Using VASP with r2SCAN+D4, I calculated the effective electron mass and band gap of 8 crystals of three elements, as listed below. All structures had been relaxed with PBE+D3(BJ) first, and the calculations here were done on those. Unlike the other columns, the mean atomic mass came from the formula alone.

```
crystal	structure	electron mass (mₑ)	band gap (eV)	mean atomic mass (u)
Al2PN	P-6m2	0.161	0.744	24.74
AlInSe3	Cm	0.355	0.730	75.74
AgSO3	P2_1/m	1.009	1.639	37.59
Bi3SbTe6	Cm	0.104	0.347	151.43
BSbN2	R3	1.749	2.748	40.15
LiIO4	I4_1/a	0.513	2.174	32.97
AlBN2	R3	0.527	2.605	16.45
CuTe2Cl	P2_1/c	0.568	0.620	88.55
```

The smallest band gap belonged to Bi3SbTe6 (0.347 eV) and the largest band gap to BSbN2 (2.748 eV). Crystals with a higher mean atomic mass mostly had a smaller band gap. BSbN2 and Al2PN did not fit this. The mean atomic mass of BSbN2 was higher (40.15 u against 24.74 u), but its band gap was larger, 2.748 eV against 0.744 eV. Averaged over the 3 crystals that contain nitrogen, the band gap was 2.032 eV. For the others the mean was 1.102 eV.